For 14 crystals of space group R3m, we calculated the elastic constant C12, elastic constant C33 and elastic constant C13 with PBE+D3(BJ), using the unnamed plane-wave code, and the results are collected in the table below.

```
crystal     C12 (GPa)  C33 (GPa)  C13 (GPa)
In8TeSe6S          20      31.93      12.10
GaInTe2            16      32.69      12.65
Ga2In2Te3S         22      37.17      12.98
Zn2NCl             65      52.09      14.06
In4Se3S            21      34.76      14.61
Cd2AsCl            46      32.73      15.22
AlSbTeSe2          37      44.51      20.26
BiSbS3             28      39.82      20.86
As4Te3S3           40      49.09      24.66
BiSbSe3            25      47.59      25.58
BiSbTe3            18      51.06      27.64
Sb2Te2S            26      50.30      27.71
BiPTe2Se           20      51.05      28.55
ReTeS              19      65.39      33.81
```

The values of the elastic constant C13 span from 12.10 GPa, found for In8TeSe6S, to 33.81 GPa, found for ReTeS. As a rule, though not without exceptions, a higher elastic constant C13 goes along with a higher elastic constant C33 in this set.

An exception is BiSbSe3: its elastic constant C13 is higher than that of Zn2NCl (25.58 GPa against 14.06 GPa), yet its elastic constant C33 is lower (47.59 GPa against 52.09 GPa). The series BiSbS3 20.86 GPa, BiSbSe3 25.58 GPa, BiSbTe3 27.64 GPa differs only in one element, which descends its group, and the elastic constant C13 rises with each step. The 4 crystals that contain indium have a mean elastic constant C13 of 13.09 GPa, while the others average 23.84 GPa.